This section collects change in volume per atom and substitution energy for 14 chlorine-doped crystals. All values are my own r2SCAN results from VASP.

```
crystal     crystal structure                      defect  change in volume (%)  substitution energy (eV)
ZrSe2                  Pca2_1  Cl-doped, cell of 24 atoms                 −0.35                       0.1
MoP                   WC type  Cl-doped, cell of 36 atoms                  0.38                       3.0
TiMoP2                   Imm2  Cl-doped, cell of 36 atoms                  0.38                       1.8
Zr3HfSi4S4               I4mm  Cl-doped, cell of 24 atoms                  0.44                       0.8
RuS2                     Pa-3  Cl-doped, cell of 24 atoms                  1.14                       1.3
Zn3SeS2                  P3m1  Cl-doped, cell of 24 atoms                  1.64                       1.6
ZnS                  wurtzite  Cl-doped, cell of 36 atoms                  2.07                       2.2
Ta2NbN3                  Amm2  Cl-doped, cell of 30 atoms                  2.88                       5.6
ZrHf2C3                 P-3m1  Cl-doped, cell of 24 atoms                  3.05                       0.6
Zr3TiN4                P4/mmm  Cl-doped, cell of 32 atoms                  3.38                       4.5
Nb4Ag2O11                 R3c  Cl-doped, cell of 34 atoms                  4.03                       4.4
AlMoB                    Cmcm  Cl-doped, cell of 30 atoms                  5.21                       6.6
ZrB2                   P6/mmm  Cl-doped, cell of 24 atoms                  7.23                       7.1
MoB2                   P6/mmm  Cl-doped, cell of 24 atoms                 10.22                       4.5
```

At the top end of change in volume per atom is Cl-doped MoB2 with 10.22 %. At the bottom end is Cl-doped ZrSe2 with −0.35 %. I see a general tendency for change in volume per atom and substitution energy to increase together. Cl-doped ZrHf2C3 goes against this. Its change in volume per atom is larger than that of Cl-doped MoP (3.05 % against 0.38 %), yet its substitution energy is lower (0.6 eV against 3.0 eV). Taking only the 3 crystals that contain boron, the mean change in volume per atom is 7.55 %, compared with 1.73 % for all other entries.

All defects here are neutral. Their energies refer to atoms exchanged with the pure elements.